The table below lists the calculated distance to the site's neighbours, maximum gap near the Fermi level and substitution energy of 7 gallium-doped crystals that contain germanium. All values were obtained with PBE in GPAW 26.7.0.

```
crystal     crystal structure                                                               defect  mean distance to neighbours (Å)  max. gap near the Fermi level (eV)  substitution energy (eV)
Ge2SnTeSe2               P3m1                                           Ga-doped, cell of 24 atoms                            2.808                               0.375                      0.15
SiGe2                      Pm                                           Ga-doped, cell of 24 atoms                            2.449                               0.326                      0.24
SiGe                     Amm2  Ga-doped, −1.2% biaxial strain in the (100) plane, cell of 32 atoms                            2.440                               0.250                      0.34
Si2Ge                   P-3m1                                           Ga-doped, cell of 24 atoms                            2.438                               0.399                      0.48
Si5Ge3                     Cm                                           Ga-doped, cell of 32 atoms                            2.436                               0.531                      0.50
Si4Ge                    R-3m                                           Ga-doped, cell of 30 atoms                            2.419                               0.321                      0.53
GeSnC2                   P3m1                                           Ga-doped, cell of 32 atoms                            2.102                               1.376                      0.68
```

The ranking by distance to the site's neighbours is the ranking by substitution energy turned upside down, entry for entry. A close match in distance to the site's neighbours does not guarantee a close match in substitution energy. Ga-doped SiGe2 and Ga-doped Si2Ge lie at 2.449 Å and 2.438 Å in the one, yet at 0.24 eV and 0.48 eV in the other. The spread in distance to the site's neighbours is bounded by Ga-doped GeSnC2, at 2.102 Å, and Ga-doped Ge2SnTeSe2, at 2.808 Å.